### Single layers compared by density of states near the Fermi level and net spin moment per atom

Below are calculated values of density of states near the Fermi level and net spin moment per atom for 13 single layers. The calculations used PBE in GPAW. PBEsol was used for the preceding structure relaxation.

\begin{tabular}{lrr}
\hline
crystal & DOS within 0.2 eV of the Fermi level (states/eV per atom) & net moment per atom (μB) \\
\hline
ZrVS4 & 0.50 & 0.168 \\
VMn2SbS5 & 0.52 & 1.235 \\
TiVS4 & 0.56 & 0.068 \\
CrWGe2Te6 & 0.46 & 0.505 \\
MnFePBr & 0.61 & 0.926 \\
HfVS4 & 0.44 & 0.171 \\
TiVO4 & 0.57 & 0.167 \\
VSnSe4 & 0.47 & 0.141 \\
VMn2SbSe5 & 0.51 & 1.272 \\
Zr3VS8 & 0.36 & 0.083 \\
VAsBr & 0.90 & 0.162 \\
FeRuSeC & 0.84 & 0.322 \\
VTeSe & 0.30 & 0.314 \\
\hline
\end{tabular}

Knowing the net spin moment per atom of a crystal in this table says little about its density of states near the Fermi level. The net spin moment per atom is largest for VMn2SbSe5, with 1.272 μB. It is smallest for TiVS4, with 0.068 μB.